**Table of mean nearest-neighbour distance, effective hole mass, density and band gap for crystals that contain phosphorus**

Calculated with PBE in SIESTA, the mean nearest-neighbour distance, effective hole mass, density and band gap of 11 crystals that contain phosphorus are collected in the table below.

```
crystal	structure	mean nearest-neighbour distance (Å)	hole mass (mₑ)	density (g/cm³)	band gap (eV)
AlIn2AsP2	I-4m2	2.521	0.15	4.25	0.8
Al3Ga2In2P7	I-4m2	2.430	0.25	3.48	1.6
Al2Ga2AsP3	Pm	2.403	0.29	3.43	1.2
Al8AsP7	Cm	2.396	0.32	2.46	1.5
Al5AsP4	Imm2	2.401	0.44	2.57	1.4
B3P2N	Cmc2_1	1.724	0.56	3.08	1.8
BiSb3PClO4	Cm	2.358	0.70	6.28	0.4
TiSnP2N6	Imm2	1.738	0.86	3.74	0.6
Sc3BePS4	P-43m	2.307	1.09	2.83	1.3
Li3PSe2S2	P-42m	2.292	2.01	2.60	1.9
ScPO4	I4_1/amd	1.666	2.38	3.58	4.4
```

Effective hole mass ranges from 0.15 mₑ for AlIn2AsP2 to 2.38 mₑ for ScPO4. Where the effective hole mass is larger, the mean nearest-neighbour distance tends to be smaller. Against the tendency, Sc3BePS4 has a larger effective hole mass than B3P2N (1.09 mₑ against 0.56 mₑ) and still a mean nearest-neighbour distance that is larger, 2.307 Å against 1.724 Å. The 5 crystals that contain aluminium have a mean effective hole mass of 0.29 mₑ, the others one of 1.27 mₑ. As is usual for PBE, the band gaps here are likely smaller than measured ones. As is usual for PBE, the volumes here are likely slightly larger than measured and the densities slightly lower.